### Density and volume per atom calculated for crystals that contain indium

Calculated values of the density and volume per atom for 10 crystals that contain indium are summarized below. The calculations used rev-vdW-DF2 as implemented in VASP 6.6.1. The mean atomic mass is given for reference and follows from the formula, not from the calculations.

| crystal | structure | density (g/cm³) | mean atomic mass (u) | volume per atom (Å³) |
|---|---|---|---|---|
| InAuPd | half-Heusler | 11.05 | 139 | 20.9 |
| MgInH2N | P-6m2 | 2.73 | 31 | 18.9 |
| InTe | P6_3/mmc | 5.54 | 121 | 36.3 |
| Sc6In2O | Fm-3m | 4.81 | 57 | 19.8 |
| In3Se4 | C2/m | 6.12 | 94 | 25.6 |
| In3CuAg2Au9 | P3m1 | 13.12 | 160 | 20.2 |
| GaIn7Te4Se4 | Pm | 5.44 | 106 | 32.4 |
| Ga3InSbN3 | P3m1 | 6.34 | 61 | 16.0 |
| InB3N4 | Imm2 | 3.70 | 25 | 11.4 |
| InTlGeI3Cl3 | R3m | 5.01 | 98 | 32.4 |

In general, the volume per atom is larger where the mean atomic mass is higher, with some exceptions. In3CuAg2Au9 runs against this trend. Its mean atomic mass is higher than that of InTlGeI3Cl3 (160 u against 98 u), yet its volume per atom is smaller (20.2 Å³ against 32.4 Å³). A mean volume per atom of 15.4 Å³ is found for the 3 crystals that contain nitrogen, compared with 26.8 Å³ for the rest.